## Comparison of tin-doped crystals that contain selenium by distance to the site's neighbours and maximum gap near the Fermi level

Below are the distance to the site's neighbours and maximum gap near the Fermi level of 8 tin-doped crystals that contain selenium, obtained from PBEsol calculations in VASP 6.6.1.

```
crystal     crystal structure                             defect  mean distance to neighbours (Å)  max. gap near the Fermi level (eV)
GeSb2Te3Se                  –  Sn-doped, sheet, cell of 28 atoms                             3.06                                0.50
Sb4Te4SeS                   –  Sn-doped, sheet, cell of 20 atoms                             3.04                                0.56
CdPbSe2                P6_3mc         Sn-doped, cell of 32 atoms                             2.77                                0.87
Ga2HgSe4                  I-4         Sn-doped, cell of 35 atoms                             2.71                                0.69
AlCdAsSe                  R3m         Sn-doped, cell of 28 atoms                             2.71                                0.75
Na3AsSe3                  R3c         Sn-doped, cell of 28 atoms                             2.62                                1.22
TaCu2AgSe4              P-42m         Sn-doped, cell of 32 atoms                             2.58                                1.19
TaCu3Se3S                 R3m         Sn-doped, cell of 32 atoms                             2.54                                1.26
```

- The distance to the site's neighbours ranges from 2.54 Å for Sn-doped TaCu3Se3S to 3.06 Å for Sn-doped GeSb2Te3Se.
- The distance to the site's neighbours broadly decreases as the maximum gap near the Fermi level increases across the table.
- Sn-doped CdPbSe2 is an exception: its maximum gap near the Fermi level is larger than that of Sn-doped Ga2HgSe4 (0.87 eV against 0.69 eV), yet its distance to the site's neighbours is larger (2.77 Å against 2.71 Å).